**Point defects in crystals that contain tungsten, computed maximum shift of a host atom and gap between filled and empty levels**

This table holds calculated maximum shift of a host atom and gap between filled and empty levels for 7 point defects in crystals that contain tungsten. The calculations used GFN1-xTB as implemented in tblite.

| crystal | crystal structure | defect | max. shift of a host atom (Å) | gap between filled and empty levels (eV) |
|---|---|---|---|---|
| WMoSe4 | P-6m2 | Mo-on-W antisite, cell of 24 atoms | 0.031 | 1.133 |
| WMoSe2S2 | Cm | Mo-on-W antisite (next to 2 S and 4 Se), cell of 24 atoms | 0.032 | 0.944 |
| WSeS | – | S-on-Se antisite, sheet, cell of 36 atoms | 0.038 | 2.086 |
| W3MoS8 | P-6m2 | S-on-W antisite (site 2 of 2), cell of 48 atoms | 0.081 | 0.258 |
| W4Se3S5 | P3m1 | Se-on-W antisite (site 3 of 4), cell of 36 atoms | 0.114 | 0.000 |
| WMoS4 | – | S-on-W antisite, sheet, cell of 36 atoms | 0.121 | 0.514 |
| WSe2 | P6_3/mmc | W interstitial, −3% biaxial strain in the (0001) plane, cell of 25 atoms | 1.101 | 0.000 |

A larger maximum shift of a host atom mostly goes with a smaller gap between filled and empty levels in this table. Compare the S-on-Se antisite in WSeS and the Mo-on-W antisite in WMoSe4: maximum shift of a host atom 0.038 Å against 0.031 Å, gap between filled and empty levels 2.086 eV against 1.133 eV. Despite the larger maximum shift of a host atom, the S-on-Se antisite in WSeS has the larger gap between filled and empty levels.